For 10 crystals that contain arsenic we calculated longitudinal speed of sound, bulk modulus, elastic constant C13 and elastic constant C44 with PBE, using GPAW, and collected the results in the table.

```
crystal     structure  longitudinal speed of sound (km/s)  bulk modulus (GPa)  C13 (GPa)  C44 (GPa)
Al2GaAsP2       I-4m2                                 6.4               76.04         55      56.84
TiAs        NiAs type                                 5.9              116.88        105     114.29
AlGaBAs3         P3m1                                 5.6               75.75         38      42.97
PbAs2O6         P-31m                                 5.4              112.02         57      39.42
Al3SbAs2         P3m1                                 5.3               59.79         30      31.03
Sr4As2O        I4/mmm                                 4.5               46.59         24      28.63
ZnSnAs2         I-42d                                 4.2               53.94         40      39.96
AlIn2SbAs2      I-4m2                                 4.1               49.63         38      32.39
BaCd2As2        P-3m1                                 3.6               43.46         25      22.68
K6BiAs         P4/mmm                                 2.7               12.52         11      11.92
```

No crystal here exceeds the longitudinal speed of sound of Al2GaAsP2, which is 6.4 km/s, and none falls below that of K6BiAs, which is 2.7 km/s. In most pairs, the crystal with the higher longitudinal speed of sound also has the higher bulk modulus. Al2GaAsP2 and TiAs go against this. The longitudinal speed of sound is 6.4 km/s for Al2GaAsP2 and 5.9 km/s for TiAs, while the bulk modulus is 76.04 GPa for Al2GaAsP2 and 116.88 GPa for TiAs, so Al2GaAsP2 has the lower bulk modulus despite its higher longitudinal speed of sound. PbAs2O6 and Al3SbAs2 have nearly the same longitudinal speed of sound (5.4 km/s and 5.3 km/s) but clearly different bulk moduli: 112.02 GPa and 59.79 GPa.